For this comparison I took 16 crystals that contain tantalum and calculated their density and maximum zone-centre phonon frequency without LO shift with PET-OMat-S, using UPET. No calculation lies behind the mean atomic mass. The formula fixes it.

```
crystal	density (g/cm³)	mean atomic mass (u)	max. phonon at Γ, no LO shift (cm⁻¹)
TaW2 (I4/mmm)	18.10	182.9	204
HfTa2N3 (P-6m2)	14.26	97.1	463
Ta4RuN5 (P-6m2)	13.66	89.5	627
Ta4Co6CuRh (Cm)	13.06	103.7	365
ZrTa3C4 (C2/m)	12.19	85.3	643
TaVH (Cm)	11.30	77.6	1506
Ta3V2CrC6 (C2/m)	10.47	64.1	680
ZrTaCu2 (Pmma)	10.19	99.8	260
TiTaCN (Pmm2)	9.80	63.7	595
Ta3Si5Ge (Cm)	9.27	84.0	338
TaRuO4 (Cmmm)	8.33	57.7	704
TiTa2NbO8 (Pmmm)	7.36	52.6	725
TaNbP2 (P3m1)	7.22	84.0	436
TiTaO4 (Pnc2)	7.13	48.8	709
Ta2NbPO10 (Pm)	5.70	46.1	1239
TaSnS8 (P422)	4.14	55.6	407
```

I see a general tendency for the mean atomic mass to be higher when the density is higher. It is a tendency, not a law. TiTaCN and TaNbP2 break the pattern. With 9.80 g/cm³, TiTaCN has the higher density (against 7.22 g/cm³ for TaNbP2), while its mean atomic mass of 63.7 u is lower than the 84.0 u of TaNbP2. I find the comparison between TaNbP2 and TiTaCN instructive. TaNbP2 has the heavier atoms, but each takes up 19.297 Å³, against 10.796 Å³ in TiTaCN. Since density is the mean atomic mass divided by the volume per atom, that larger volume is what makes TaNbP2 the less dense crystal. Averaging the density gives 6.76 g/cm³ for the 3 crystals that contain niobium and 10.92 g/cm³ for all the others.